Computed mean nearest-neighbour distance and density of states near the Fermi level across crystals that contain antimony

The table below lists mean nearest-neighbour distance and density of states near the Fermi level for 9 crystals that contain antimony. All values were calculated with PBE in VASP.

```
crystal,structure,mean nearest-neighbour distance (Å),DOS within 0.2 eV of the Fermi level (states/eV per atom)
CuSbSe2,R3m,2.5340,0.41
Pt6PbSb,P4/mmm,2.8714,0.55
Cr2SbAs,P-6m2,2.6152,0.65
Ca2SbPSe6,Fm-3m,2.6971,0.66
MgGeSbP,R3m,2.5602,0.58
In3Cu3Sb2,Pmm2,2.6819,0.39
LaCuSb2,P4/nmm,2.9425,0.32
KSbP2,Fd-3m,3.0591,0.97
Ga2Ru3Sb2,C2/m,2.5774,0.63
```

KSbP2 shows the largest mean nearest-neighbour distance in the table, at 3.0591 Å, while CuSbSe2 shows the smallest, at 2.5340 Å. Across these crystals, the density of states near the Fermi level gives little guide to the mean nearest-neighbour distance.